Listed below are 7 crystals that contain yttrium. For each, the density of states near the Fermi level, mean nearest-neighbour distance, formation energy and density were calculated with PBEsol, using GPAW 26.7.0.

| crystal | DOS within 0.2 eV of the Fermi level (states/eV per atom) | mean nearest-neighbour distance (Å) | formation energy (eV/atom) | density (g/cm³) |
|---|---|---|---|---|
| Y2AlP3 (P-6m2) | 0.200 | 2.7093 | −1.0282 | 4.0 |
| YAg2Te2F (Cmmm) | 0.224 | 2.6826 | −1.1043 | 6.4 |
| LiYZn4Ge4 (P4mm) | 0.206 | 2.5688 | −0.2307 | 5.9 |
| YNb (Cm) | 1.323 | 2.8744 | 0.3090 | 6.4 |
| LiYCu4 (F-43m) | 0.614 | 2.6220 | −0.1900 | 6.6 |
| LiY2MgNi (Cmmm) | 0.678 | 2.7705 | −0.1847 | 3.9 |
| YMo4N5 (P4/mmm) | 0.715 | 1.9261 | −0.1926 | 5.2 |

The density of states near the Fermi level ranges from 0.200 states/eV per atom for Y2AlP3 to 1.323 states/eV per atom for YNb. As a rule, a higher density of states near the Fermi level comes with a higher formation energy. The trend is clear but not strict. YAg2Te2F and Y2AlP3 go against this tendency. YAg2Te2F has the higher density of states near the Fermi level of the two (0.224 states/eV per atom against 0.200 states/eV per atom). Yet its formation energy is lower (−1.1043 eV/atom against −1.0282 eV/atom).